The table below lists the band gaps of 6 crystals of space group Cm, calculated with AM05 in VASP. The crystal structures used in these calculations had previously been relaxed with PBEsol. The mean atomic mass requires no calculation of the crystal, as it is fixed by the chemical formula.

| crystal | band gap (eV) | mean atomic mass (u) |
|---|---|---|
| CdPbTe2 | 0.956 | 143.70 |
| CdPbSe2 | 1.148 | 119.39 |
| CdPbS2 | 1.314 | 95.93 |
| Ni3Sn2Sb2 | 0.000 | 93.86 |
| W2MoSi4Ge2 | 0.000 | 80.14 |
| Si3C2 | 0.000 | 21.66 |

In general, the band gap is larger where the mean atomic mass is higher, with some exceptions. Not every pair follows the trend, however. CdPbTe2 has a higher mean atomic mass than CdPbS2, with 143.70 u compared with 95.93 u, but its band gap of 0.956 eV is smaller than the 1.314 eV of CdPbS2. Among the crystals in the table, 3 contain lead. Their mean band gap is 1.139 eV, while that of the rest is 0.000 eV.